Values of transverse speed of sound and Poisson's ratio for 9 crystals that contain bromine are given below. They were computed with VASP 6.6.1 using PBEsol. Unlike the other columns, mean atomic mass does not come from the calculations but from the formula.

| crystal | structure | transverse speed of sound (km/s) | mean atomic mass (u) | Poisson's ratio |
|---|---|---|---|---|
| CsAg2Br3 | Cmcm | 1.004 | 98.06 | 0.313 |
| RbTlBr4 | P2_1/c | 1.037 | 101.58 | 0.344 |
| Rb2TeBr6 | Fm-3m | 1.245 | 86.44 | 0.283 |
| Cs3BrCl2 | P-3m1 | 1.515 | 91.59 | 0.262 |
| CuBr | wurtzite | 1.530 | 71.72 | 0.391 |
| KSr2AsBr2 | P-6m2 | 1.914 | 74.84 | 0.272 |
| K2IBrO6 | Cm | 2.053 | 38.10 | 0.232 |
| Li4IBr3 | Pm-3m | 2.143 | 49.30 | 0.233 |
| BaSrBrN | P2/m | 2.148 | 79.72 | 0.283 |

- The largest value of transverse speed of sound belongs to BaSrBrN (2.148 km/s), the smallest to CsAg2Br3 (1.004 km/s).
- In most cases, the higher the transverse speed of sound, the lower the mean atomic mass.
- One exception: transverse speed of sound is 2.148 km/s for BaSrBrN and 1.530 km/s for CuBr, while mean atomic mass is 79.72 u for BaSrBrN and 71.72 u for CuBr, so the mean atomic mass of BaSrBrN is higher despite its higher transverse speed of sound.
- Transverse speed of sound is almost equal for Li4IBr3 (2.143 km/s) and BaSrBrN (2.148 km/s), whereas mean atomic mass is 49.30 u and 79.72 u respectively.